**Crystals of space group I4/mmm: density of states near the Fermi level and mean nearest-neighbour distance**

We calculated the density of states near the Fermi level and mean nearest-neighbour distance of 15 crystals of space group I4/mmm. The method was LDA. The program was CP2K 2026.2. The results are collected in the table below.

| crystal | DOS within 0.2 eV of the Fermi level (states/eV per atom) | mean nearest-neighbour distance (Å) |
|---|---|---|
| La2P | 1.179 | 3.0579 |
| CsI3 | 1.112 | 3.5179 |
| Cr2Tl | 0.914 | 2.5149 |
| Zr4Sb4C | 0.813 | 2.6163 |
| TiSi2 | 0.779 | 2.5999 |
| LaNi2Si2 | 0.773 | 2.4628 |
| LaNi2Ge2 | 0.767 | 2.5036 |
| CsMn2P2 | 0.629 | 2.4908 |
| YCo2Ge2 | 0.624 | 2.4251 |
| TiGe2 | 0.609 | 2.7231 |
| CaCo2P2 | 0.564 | 2.3424 |
| NiCu3 | 0.441 | 2.4709 |
| La3Ni2B2N3 | 0.347 | 2.0133 |
| Mg4CuO5 | 0.289 | 2.0838 |
| La2CuO4 | 0.168 | 2.1868 |

Now compare the density of states near the Fermi level with the mean nearest-neighbour distance. Crystals with a higher density of states near the Fermi level mostly have a larger mean nearest-neighbour distance as well. This is a tendency, not a strict rule. Be careful with this trend. For LaNi2Si2, the density of states near the Fermi level is 0.773 states/eV per atom and the mean nearest-neighbour distance is 2.4628 Å. For TiGe2, the density of states near the Fermi level is 0.609 states/eV per atom and the mean nearest-neighbour distance is 2.7231 Å. Here the higher density of states near the Fermi level comes with a mean nearest-neighbour distance that is smaller. The mean nearest-neighbour distance is largest for CsI3. Its value is 3.5179 Å. The mean nearest-neighbour distance is smallest for La3Ni2B2N3. Its value is 2.0133 Å.